**Computed ionisation energy and band gap in films that contain arsenic**

The values in this table were calculated, not taken from elsewhere: ionisation energy and band gap for 16 films that contain arsenic, from PBE runs in SIESTA 5.4.2.

```
crystal,crystal structure,film,ionisation energy (eV),band gap (eV)
GaIn4As5(100),Imm2,4.3 Å,5.095,1.641
Ga5InAs3P3(10-10),P31m,12.0 Å,5.047,1.326
Al2AsP(11-20),R3m,17.9 Å,5.319,1.015
Ga5In10As11P4(11-20),–,"11 Å, P at the surface",4.868,0.780
ZnPtAs2(11-20),R3m,4.1 Å,4.741,0.630
GaIn5As6(010),Cm,19.4 Å,4.734,0.340
GaAs(110),zinc blende,22.4 Å,4.791,0.648
AlGa5As6(010),Cm,6.1 Å,5.032,0.401
AlGaInAs3(100),Imm2,8.3 Å,4.895,1.106
BaGa2As2(010),P2_1/c,10.1 Å,3.872,0.602
Al3Ga2AsP4(11-20),R3m,3.9 Å,5.667,2.082
Al6As5P(10-10),P31m,18.1 Å,5.256,1.565
BaCd2As2(10-11),P-3m1,10.6 Å,3.511,0.690
GaIn2As3(11-20),–,"11 Å, As at the surface",4.794,0.769
Ga3SbAs2(11-20),P3m1,8.4 Å,4.693,0.973
Ga5SbAs4(010),Cm,8.3 Å,4.804,1.181
```

Crystals with a larger band gap mostly had a higher ionisation energy as well. Ga3SbAs2(11-20) and AlGa5As6(010) did not fit this. The band gap of Ga3SbAs2(11-20) was larger (0.973 eV against 0.401 eV), but its ionisation energy was lower, 4.693 eV against 5.032 eV. Al3Ga2AsP4(11-20) had the largest band gap in the table (2.082 eV), and GaIn5As6(010) had the smallest band gap (0.340 eV). Averaged over the 5 crystals that contain phosphorus, the band gap was 1.354 eV. For the others the mean was 0.816 eV.